# Values of mean nearest-neighbour distance and formation energy in crystals that contain silicon

Calculated mean nearest-neighbour distance and formation energy (method AM05, code VASP 6.6.1) are tabulated for 8 crystals that contain silicon. The mean atomic mass is not a result of the calculations. It follows from the formula.

| crystal | structure | mean nearest-neighbour distance (Å) | mean atomic mass (u) | formation energy (eV/atom) |
|---|---|---|---|---|
| Cd3Si3B2C2 | P-6m2 | 2.13 | 46.71 | 0.737 |
| Ni2Si | P-62m | 2.32 | 48.49 | -0.660 |
| ZrNi2Si2 | I4/mmm | 2.37 | 52.96 | -0.924 |
| Pd6SiGe2 | P3 | 2.48 | 90.21 | -0.653 |
| Pd3PtSi8 | Pm-3m | 2.48 | 61.59 | -0.352 |
| CdIrSi3 | I4mm | 2.51 | 77.78 | -0.189 |
| Ti2Mo2Si5Ge3 | Amm2 | 2.62 | 53.83 | -0.480 |
| Ta2Si3Ge | Amm2 | 2.68 | 86.46 | -0.475 |

The formation energy does not follow the mean nearest-neighbour distance in any clear way. Of all entries, the formation energy is highest for Cd3Si3B2C2, at 0.737 eV/atom, and lowest for ZrNi2Si2, at -0.924 eV/atom.